**Calculated minimum direct gaps across crystals of three elements**

We computed minimum direct gaps with WC in Elk for 13 crystals of three elements, and the table gives the results. The crystal structures had been relaxed beforehand, using r2SCAN. The mean atomic mass simply comes from the formula and is not an output of the calculations.

```
crystal          structure  minimum direct gap (eV)  mean atomic mass (u)
CsMgF3    cubic perovskite                      6.8                    43
ScTaO4                Cmmm                      2.6                    48
ZnCdTe2              P-4m2                      0.7                   108
SrSnO3    cubic perovskite                      2.1                    51
KMgF3     cubic perovskite                      7.5                    24
Al3AsP2               P3m1                      2.4                    36
PbTiO3    cubic perovskite                      1.6                    61
Ca2AuN             Heusler                      0.5                    73
LiZnSb              P6_3mc                      0.4                    65
ScRhTe        half-Heusler                      0.4                    92
In2CdSe4             P-42m                      0.8                    94
SnPbO3    cubic perovskite                      2.4                    75
TiGeO3    cubic perovskite                      2.1                    34
```

As a rule, crystals with a larger minimum direct gap here have a lower mean atomic mass, though not every pair follows it. The tendency does not hold for In2CdSe4 and LiZnSb. The minimum direct gap is 0.8 eV for In2CdSe4 and 0.4 eV for LiZnSb, while the mean atomic mass is 94 u and 65 u respectively, so the mean atomic mass of In2CdSe4 is higher. A further counterexample: ScTaO4 has a larger minimum direct gap than TiGeO3, 2.6 eV compared with 2.1 eV, and still its mean atomic mass (48 u) is higher than that of TiGeO3 (34 u).